The table below lists the band gap, maximum zone-centre phonon frequency without LO shift and refractive index of 9 crystals that contain boron, calculated with PBEsol in VASP.

| crystal | structure | band gap (eV) | max. phonon at Γ, no LO shift (cm⁻¹) | long-wavelength refractive index |
|---|---|---|---|---|
| B6P | R-3m | 2.39 | 1057.0 | 2.76 |
| B6Sb | R-3m | 2.00 | 980.8 | 2.92 |
| KZn2BO3F2 | R32 | 3.39 | 1266.9 | 1.53 |
| ScInBN3 | P3m1 | 1.11 | 716.7 | 3.35 |
| LuBSe3 | R-3c | 1.55 | 727.0 | 2.73 |
| ScBN2 | P3m1 | 1.91 | 1064.7 | 2.79 |
| Al2B2PN3 | Pm | 1.13 | 925.7 | 2.60 |
| B5Sb2AsP2 | R3m | 0.30 | 775.1 | 3.23 |
| MgTiB2O6 | R-3 | 2.96 | 1203.7 | 2.07 |

A tendency can be observed for the refractive index to be lower in crystals whose band gap is larger, though not without exceptions. The tendency does not hold for B6Sb and Al2B2PN3. The band gap is 2.00 eV for B6Sb and 1.13 eV for Al2B2PN3, but the refractive index of B6Sb, 2.92, is higher than the 2.60 of Al2B2PN3. A similar band gap, 1.11 eV for ScInBN3 and 1.13 eV for Al2B2PN3, does not imply a similar refractive index: the values are 3.35 and 2.60. Among these crystals, the refractive index is highest for ScInBN3 (3.35) and lowest for KZn2BO3F2 (1.53).